Table of density of states near the Fermi level and substitution energy for chlorine-doped crystals

The table below lists the density of states near the Fermi level and substitution energy of 16 chlorine-doped crystals, all calculated with PBEsol in VASP.

```
crystal,crystal structure,defect,DOS within 0.4 eV of the Fermi level (states/eV per atom),substitution energy (eV)
Nb5C2N3,P-6m2,"Cl-doped, cell of 40 atoms",0.34,-0.080
PdS,NiAs type,"Cl-doped, +2% biaxial strain in the (0001) plane, cell of 36 atoms",0.60,0.215
TiIrO4,Cmmm,"Cl-doped, cell of 24 atoms",0.34,2.049
NbVIr2O8,Pmmm,"Cl-doped, cell of 24 atoms",0.44,3.706
Fe2SeO,Cmmm,"Cl-doped, cell of 32 atoms",0.98,2.804
K2TiWO6,Amm2,"Cl-doped, cell of 30 atoms",0.04,1.916
ZrHfN2,Pmma,"Cl-doped, cell of 32 atoms",0.27,4.224
InCu3O2,R-3m,"Cl-doped, cell of 24 atoms",0.19,1.177
Nb6AlSiC4,P-6m2,"Cl-doped, cell of 48 atoms",0.40,2.896
Bi2Se,P-3m1,"Cl-doped, cell of 36 atoms",0.45,-0.995
TaS2,–,"Cl-doped, sheet, cell of 36 atoms",0.37,-0.484
Ti3CrN4,P4/mmm,"Cl-doped, cell of 32 atoms",0.41,3.925
CuO,wurtzite,"Cl-doped, cell of 36 atoms",1.03,0.252
Mn3SnC,Pm-3m,"Cl-doped, cell of 35 atoms",0.84,3.314
TiRu3O8,Cmmm,"Cl-doped, cell of 24 atoms",0.60,2.430
Ta2NbN3,Amm2,"Cl-doped, cell of 30 atoms",0.19,5.274
```

Across these crystals, the substitution energy and the density of states near the Fermi level do not appear to be related in any obvious way. In this set, Cl-doped K2TiWO6 has the lowest density of states near the Fermi level, at 0.04 states/eV per atom, and Cl-doped CuO the highest density of states near the Fermi level, at 1.03 states/eV per atom. The defects carry no charge, and atoms are exchanged with the pure elements when computing their energies.